The table lists the minimum optical phonon frequency, mean nearest-neighbour distance and density of 12 crystals that contain vanadium, calculated with SevenNet-0 in SevenNet 0.13.0.

| crystal | structure | min. optical phonon at Γ (cm⁻¹) | mean nearest-neighbour distance (Å) | density (g/cm³) |
|---|---|---|---|---|
| V2W3C5 | P-6m2 | 56.83 | 2.158 | 11.79 |
| TaVIr2O8 | Cmm2 | 88.79 | 1.983 | 9.16 |
| ZrTaVN3 | P-6 | 91.86 | 2.137 | 8.84 |
| YVRu2 | P4/mmm | 94.77 | 2.688 | 8.60 |
| TiTaVN3 | P-6 | 92.29 | 2.033 | 8.27 |
| Hf2TiVSi4 | Pm | 81.32 | 2.512 | 7.46 |
| ZrVRuSi2 | I-4m2 | 128.39 | 2.475 | 6.49 |
| Nb3VO8 | Cmmm | 12.32 | 2.028 | 5.21 |
| NbVSi4 | C2/m | 133.81 | 2.591 | 5.10 |
| VGaO4 | P-42_1m | −105.80 | 1.843 | 4.85 |
| Li2NbVO6 | Amm2 | 68.21 | 1.848 | 3.05 |
| TiVO4 | Pmc2_1 | 27.30 | 1.816 | 2.66 |

The minimum optical phonon frequency is highest for NbVSi4 (133.81 cm⁻¹) and lowest for VGaO4 (−105.80 cm⁻¹). In most of the table, where the minimum optical phonon frequency is higher, the mean nearest-neighbour distance is larger as well. TaVIr2O8 and V2W3C5 run against this tendency. Although the minimum optical phonon frequency of TaVIr2O8 is higher, 88.79 cm⁻¹ as against 56.83 cm⁻¹, its mean nearest-neighbour distance (1.983 Å) is smaller than that of V2W3C5 (2.158 Å). Another exception is TiTaVN3. Its minimum optical phonon frequency of 92.29 cm⁻¹ is higher than the 81.32 cm⁻¹ of Hf2TiVSi4, yet its mean nearest-neighbour distance, 2.033 Å, is smaller than that of Hf2TiVSi4 (2.512 Å). Of the crystals in the table, 5 contain oxygen. Their mean minimum optical phonon frequency is 18.16 cm⁻¹, against 97.04 cm⁻¹ for the remaining crystals.

In the table, a negative frequency denotes an imaginary frequency. An imaginary frequency shows that the structure is not stable in this form.